Bulk modulus and lattice parameter c of crystals of the NiAs type

Here are 11 crystals of the NiAs type, each with its bulk modulus and lattice parameter c. The numbers come from calculations with PBE, run in the unnamed code.

\begin{tabular}{lrr}
\hline
crystal & bulk modulus (GPa) & c (Å) \\
\hline
ZrN & 245.9 & 5.493 \\
NbC & 296.1 & 5.346 \\
NbS & 163.3 & 6.703 \\
CdAs & 60.3 & 6.042 \\
InN & 147.2 & 5.706 \\
InSb & 45.7 & 7.421 \\
CdTe & 46.1 & 7.139 \\
NbP & 172.5 & 6.342 \\
SiGe & 70.9 & 5.833 \\
LaAs & 61.0 & 7.598 \\
GaAs & 68.7 & 6.467 \\
\hline
\end{tabular}

The bulk modulus and the lattice parameter c mostly pull in opposite directions. A higher bulk modulus usually comes with a smaller lattice parameter c. NbS and CdAs go against this tendency. NbS has the higher bulk modulus, 163.3 GPa against 60.3 GPa. Yet its lattice parameter c is larger, 6.703 Å against 6.042 Å.